This section collects mean nearest-neighbour distance and density for 14 crystals that contain tantalum. The values are results of PW91 calculations carried out with Quantum ESPRESSO. Unlike the other columns, the mean atomic mass is taken from the formula and not from the calculations.

| crystal | structure | mean nearest-neighbour distance (Å) | mean atomic mass (u) | density (g/cm³) |
|---|---|---|---|---|
| Ti3TaSi4 | Pmmm | 2.60 | 54.61 | 6.03 |
| LiTaO3 | cubic perovskite | 2.14 | 47.18 | 6.37 |
| NaTaO3 | cubic perovskite | 2.15 | 50.39 | 6.70 |
| KTaO3 | cubic perovskite | 2.17 | 53.61 | 6.88 |
| Ta3Al5 | Pmmm | 2.77 | 84.72 | 8.57 |
| TaSi2 | I4/mmm | 2.70 | 79.04 | 8.84 |
| TaAgO3 | cubic perovskite | 2.16 | 67.36 | 8.86 |
| TaAs | P-62m | 2.54 | 127.94 | 10.49 |
| Ta2VC3 | Immm | 2.17 | 74.81 | 11.74 |
| TaB2 | P6/mmm | 2.01 | 67.52 | 12.16 |
| HfTaCN | P4/mmm | 2.25 | 96.36 | 13.93 |
| TaNbW2 | P4/mmm | 2.80 | 160.38 | 15.69 |
| TaW2Mo | P4/mmm | 2.78 | 161.15 | 16.26 |
| TaW | Cmmm | 2.79 | 182.39 | 17.80 |

- There is a general tendency for the mean atomic mass to be higher in crystals whose density is higher.
- Against this trend, TaB2 has a higher density than Ta3Al5 (12.16 g/cm³ versus 8.57 g/cm³), and still the mean atomic mass of TaB2 is lower: 67.52 u against 84.72 u.
- Since density equals mean atomic mass over volume per atom, Ta3Al5 can be less dense than TaB2 despite its heavier atoms. This is the case here, because each atom of Ta3Al5 occupies 16.422 Å³ against 9.220 Å³ for TaB2.
- The 3 crystals that contain tungsten have a mean density of 16.58 g/cm³, the others one of 9.14 g/cm³.
- The series LiTaO3 6.37 g/cm³, NaTaO3 6.70 g/cm³, KTaO3 6.88 g/cm³ replaces one element by the next one down the same group, and the density increases with every step.